For 9 films with (10-10) faces that contain magnesium, the table gives the work function, band gap and surface energy. The values come from calculations with r2SCAN, carried out in VASP.

```
crystal            crystal structure    film  work function (eV)  band gap (eV)  surface energy (J/m²)
CaMg2(10-10)                P6_3/mmc   5.4 Å                 3.0           0.00                  0.689
MgZn2(10-10)                P6_3/mmc   8.9 Å                 4.0           0.00                  0.902
YMgTl(10-10)                   P-62m  12.9 Å                 3.4           0.00                  1.264
Mg2Pb(10-10)               CdI2 type   8.8 Å                 3.7           0.00                  0.574
Mg2Cu3Si(10-10)             P6_3/mmc   4.3 Å                 3.9           0.00                  1.332
MgSc2N(10-10)               P6_3/mmc  11.1 Å                 3.1           0.00                  1.468
MgAl2AgAu2(10-10)              P-3m1  15.5 Å                 4.7           0.00                  1.233
YMgAg(10-10)                   P-62m  19.6 Å                 3.2           0.00                  1.244
MgGa3Ni4(10-10)                 R-3m   5.9 Å                 4.2           0.00                  1.662
```

At 1.662 J/m², the surface energy of MgGa3Ni4(10-10) is the highest in the table. At the other end stands Mg2Pb(10-10), with 0.574 J/m². Within this set, knowing the work function of a crystal says little about its surface energy.